Calculated band gap and electron affinity of films that contain tellurium

Listed below are 12 films that contain tellurium together with their band gap and electron affinity. These quantities were computed at the HSE06@PBE level, and GPAW was used for all calculations. Prior to these calculations, all structures were relaxed at the PBEsol level.

| crystal | crystal structure | film | band gap (eV) | electron affinity (eV) |
|---|---|---|---|---|
| KAlTe2(101) | I4/mcm | 8.0 Å | 2.75 | 2.4 |
| Zn3Te2S(11-20) | P3m1 | 4.1 Å | 3.47 | 2.7 |
| BeTe(110) | – | 12 Å, Te at the surface | 2.35 | 3.2 |
| Cd2TeSe(11-20) | P3m1 | 4.4 Å | 2.93 | 3.3 |
| Mg3HgTe3S(11-20) | P3m1 | 6.7 Å | 2.63 | 3.3 |
| NaInTeSe(100) | C2/m | 4.0 Å | 2.94 | 3.3 |
| Pb2Bi2Te5(010) | Cm | 6.3 Å | 1.42 | 3.5 |
| NaSbTeSe(11-20) | R3m | 10.6 Å | 1.24 | 3.6 |
| ZnGa2TeS3(101) | – | 9 Å, Te at the surface | 2.41 | 3.6 |
| Pb3TeSe2(010) | P2_1/m | 8.8 Å | 1.38 | 3.6 |
| GaAgTe2(110) | I-42d | 8.9 Å | 1.93 | 3.7 |
| Te8S(100) | C2 | 7.4 Å | 1.25 | 3.8 |

The electron affinity ranges from 2.4 eV for KAlTe2(101) to 3.8 eV for Te8S(100). Crystals with a larger band gap tend to have a smaller electron affinity. An exception is found for Cd2TeSe(11-20) and BeTe(110). The band gap of Cd2TeSe(11-20) is larger (2.93 eV against 2.35 eV), yet its electron affinity is larger (3.3 eV against 3.2 eV).